Calculations with PBE in Quantum ESPRESSO 7.5 give the mean nearest-neighbour distance, density and formation energy of the 13 crystals of space group Pmmm shown in the table. Mean atomic mass is fixed by the formula and needs no calculation.

| crystal | mean nearest-neighbour distance (Å) | density (g/cm³) | mean atomic mass (u) | formation energy (eV/atom) |
|---|---|---|---|---|
| CuRh3 | 2.6560 | 11.339 | 93.1 | 0.05 |
| V2SiGe | 2.5095 | 6.118 | 50.6 | -0.19 |
| TiAlCoCu | 2.5259 | 6.250 | 49.3 | -0.31 |
| AlAuPt10P2 | 2.5188 | 16.971 | 159.8 | -0.39 |
| Co3NiSi8 | 2.3118 | 4.941 | 38.3 | -0.45 |
| Hf2SiGe | 2.7302 | 10.329 | 114.4 | -0.45 |
| Ti4Al7Rh | 2.7550 | 4.262 | 40.3 | -0.49 |
| ZrHfSi2 | 2.7335 | 7.525 | 81.5 | -0.50 |
| PtRhO4 | 1.9877 | 9.122 | 60.3 | -0.60 |
| Ta5NbC6 | 2.2323 | 13.202 | 89.1 | -0.66 |
| Ba2LaCu3O7 | 2.1235 | 6.438 | 55.1 | -1.79 |
| ZrHfTiGeO8 | 1.9837 | 6.180 | 43.2 | -2.83 |
| BaSrZrHfO6 | 2.2589 | 6.694 | 59.1 | -3.31 |

The density ranges from 4.262 g/cm³ for Ti4Al7Rh to 16.971 g/cm³ for AlAuPt10P2. A higher density tends to go with a higher mean atomic mass. Ta5NbC6 departs from this: its density is higher than that of Hf2SiGe (13.202 g/cm³ against 10.329 g/cm³), yet its mean atomic mass is lower (89.1 u against 114.4 u). More room per atom, 18.40 Å³ in Hf2SiGe against 11.21 Å³ in Ta5NbC6, accounts for the lower density of Hf2SiGe, despite its heavier atoms.

With PBE, volumes usually come out slightly too large and densities correspondingly slightly too low.